## Density, formation energy and mean nearest-neighbour distance of crystals that contain tantalum from calculation

Calculations with PBE in VASP supply the density, formation energy and mean nearest-neighbour distance of 12 crystals that contain tantalum, and the table collects the results. These calculations cannot tell us whether each of the crystals can be made, and some of them have so far existed only on paper.

| crystal | structure | density (g/cm³) | formation energy (eV/atom) | mean nearest-neighbour distance (Å) |
|---|---|---|---|---|
| TaAl7CuW2 | Cm | 8.0 | -0.131 | 2.65 |
| TaWC2 | Fd-3m | 14.9 | -0.211 | 2.21 |
| Ta3Al3Ru2 | Pmm2 | 10.8 | -0.324 | 2.67 |
| Ta2Nb2WC5 | Imm2 | 11.9 | -0.466 | 2.22 |
| Ta8C3N5 | Pmm2 | 14.6 | -0.800 | 2.19 |
| ZrTaN2 | P4/mmm | 10.9 | -1.296 | 2.25 |
| ZrTa2N3 | P-6 | 11.3 | -1.329 | 2.11 |
| K4TaBiSb2O12 | I4/mmm | 6.0 | -1.679 | 2.18 |
| TaSbO5 | Amm2 | 6.4 | -2.026 | 1.94 |
| NaTaO3 | cubic perovskite | 6.6 | -2.654 | 2.16 |
| Y2TaSbO8 | P2 | 6.6 | -2.841 | 2.01 |
| YTiTa2O8 | C2 | 7.4 | -2.984 | 1.97 |

The table suggests that the formation energy follows the mean nearest-neighbour distance in the same direction, so that a larger mean nearest-neighbour distance generally goes along with a higher formation energy. ZrTaN2 and TaWC2 run against this tendency. ZrTaN2 has the larger mean nearest-neighbour distance (2.25 Å against 2.21 Å), while its formation energy of -1.296 eV/atom is lower than the -0.211 eV/atom of TaWC2.

A further exception is Y2TaSbO8: its mean nearest-neighbour distance of 2.01 Å is larger than the 1.94 Å of TaSbO5, yet its formation energy, -2.841 eV/atom, is lower than that of TaSbO5, -2.026 eV/atom. Of all the crystals in the table, Ta3Al3Ru2 has the largest mean nearest-neighbour distance, at 2.67 Å, whereas TaSbO5 has the smallest mean nearest-neighbour distance, at 1.94 Å.